For 12 crystals of space group P3m1, I give the effective electron mass and band gap below. These are calculated values, obtained with LAK as implemented in VASP 6.6.1. All calculations start from structures relaxed with PBEsol. The mean atomic mass is not a calculated result. It follows directly from the formula.

```
crystal    electron mass (mₑ)  mean atomic mass (u)  band gap (eV)
AlGaInSb3                0.05                  96.1            0.4
MgSnN2                   0.12                  42.8            0.4
Cd6TeS5                  0.15                  80.2            0.3
ZnCd5SeS5                0.18                  72.2            1.7
InBN2                    0.22                  38.4            1.3
Al2GaInN4                0.26                  36.8            2.0
CaZn3O4                  0.27                  37.5            1.7
YAl4InN6                 0.32                  33.0            2.3
MgGePN                   0.34                  35.5            2.0
Al7InN8                  0.62                  26.0            2.1
AuBiO2                   0.70                 109.5            1.2
LaScO3                   1.03                  46.4            4.1
```

The effective electron mass and the band gap tend to rise together in this table. Compare AuBiO2 with Al2GaInN4: AuBiO2 has the larger effective electron mass (0.70 mₑ versus 0.26 mₑ), but a band gap (1.2 eV) that is smaller than that of Al2GaInN4 (2.0 eV). The largest effective electron mass in the table belongs to LaScO3, at 1.03 mₑ, and the smallest to AlGaInSb3, at 0.05 mₑ. Mean effective electron mass: 0.67 mₑ for the 3 crystals that contain oxygen, 0.25 mₑ for all others. A calculation like this cannot tell me whether all of these crystals can be made. Some of them are known only on paper.